Below are the band gap, ionisation energy, electron affinity and surface energy of 9 films with (010) faces. None of these values is measured: each was calculated with PBEsol, using Quantum ESPRESSO.

| crystal | crystal structure | film | band gap (eV) | ionisation energy (eV) | electron affinity (eV) | surface energy (J/m²) |
|---|---|---|---|---|---|---|
| Y2HfGeO7(010) | Cm | 9.3 Å | 3.69 | 5.8 | 2.1 | 1.229 |
| NbNO(010) | P2_1/c | 7.5 Å | 0.85 | 3.2 | 2.3 | 2.921 |
| Mg4TeSe3(010) | Cm | 10.8 Å | 2.53 | 6.0 | 3.5 | 0.406 |
| AgBiO2(010) | C2/m | 5.3 Å | 1.31 | 4.8 | 3.5 | 0.500 |
| MgZnO2(010) | Pmc2_1 | 16.8 Å | 1.67 | 5.2 | 3.5 | 1.303 |
| Al2In2As3P(010) | Cm | 10.3 Å | 0.81 | 5.2 | 4.4 | 0.683 |
| Ga3AsPN(010) | Cm | 5.5 Å | 0.64 | 5.3 | 4.7 | 0.844 |
| Ga2InAsP2(010) | Cm | 6.0 Å | 0.38 | 5.2 | 4.8 | 0.778 |
| Ga6As5P(010) | Cm | 6.0 Å | 0.20 | 5.1 | 4.9 | 0.743 |

- The band gap and the electron affinity broadly move in opposite directions. A crystal with a larger band gap will usually have a smaller electron affinity, though not always.
- Compare Mg4TeSe3(010) with NbNO(010): Mg4TeSe3(010) has the larger band gap (2.53 eV against 0.85 eV) but the larger electron affinity (3.5 eV against 2.3 eV).
- The mean band gap is 0.51 eV among the 4 crystals that contain arsenic and 2.01 eV among the remainder.